# Crystals that contain barium compared by band gap and formation energy

For 11 crystals that contain barium, the band gap and formation energy were computed with r2SCAN, using VASP. The results are given in the table.

```
crystal	structure	band gap (eV)	formation energy (eV/atom)
BaGa3Au2	P-3m1	0.00	-0.4512
BaAl2Pb3Bi2O12	I4mm	0.00	-1.7919
Ba2NF	R-3m	1.20	-2.0021
BaSrTiO4	I4mm	2.33	-3.3114
Ba2NbAlO6	Fm-3m	3.46	-3.2836
Ba3NbSn2O9	P-3m1	0.00	-2.6792
Ba2CuS3	P-6	0.00	-1.3058
BaSr2Ti3O9	Cmmm	2.22	-3.4788
BaPdPb2O4	I4/mmm	0.00	-1.3017
Ba2SnPbS4	P2_1	1.83	-1.5342
BaTiAg2S4	I222	0.59	-1.2713
```

Crystals with a larger band gap mostly have a lower formation energy, though this is a tendency and not a strict rule. Compare Ba2SnPbS4 with Ba3NbSn2O9. Although Ba2SnPbS4 has the larger band gap (1.83 eV versus 0.00 eV), its formation energy of -1.5342 eV/atom is higher than the -2.6792 eV/atom of Ba3NbSn2O9. Of all the crystals listed, BaGa3Au2 has the highest formation energy, at -0.4512 eV/atom. The lowest value belongs to BaSr2Ti3O9, at -3.4788 eV/atom.